### Results for crystals of space group Amm2: volume per atom, net spin moment per atom, density and density of states near the Fermi level

Below are 7 crystals of space group Amm2. Their volume per atom, net spin moment per atom, density and density of states near the Fermi level come from calculations with PBEsol, run in GPAW.

```
crystal     volume per atom (Å³)  net moment per atom (μB)  density (g/cm³)  DOS within 0.2 eV of the Fermi level (states/eV per atom)
VMnC2                       7.93                      0.13              6.8                                                      0.748
Co3Rh3W2                   12.73                      0.19             13.9                                                      0.660
FePdB2                      9.04                      0.33              8.4                                                      0.403
Co5PdSiGe2                 12.00                      0.46              8.8                                                      0.876
Co3Au3Sn2                  16.33                      0.52             12.8                                                      1.147
In2Co3Ni                   13.41                      0.66              9.6                                                      1.336
FeCo                       11.03                      2.14              8.6                                                      0.923
```

Most crystals with a higher density also have a larger volume per atom. This is a tendency, not a strict rule. Co3Rh3W2 and Co3Au3Sn2 go against this tendency. Co3Rh3W2 has the higher density of the two (13.9 g/cm³ and 12.8 g/cm³), but its volume per atom of 12.73 Å³ is smaller than that of Co3Au3Sn2, which is 16.33 Å³. We can compute density directly. Take the mean atomic mass in u, divide it by the volume per atom in Å³, and multiply by 1.6605. The result is in g/cm³.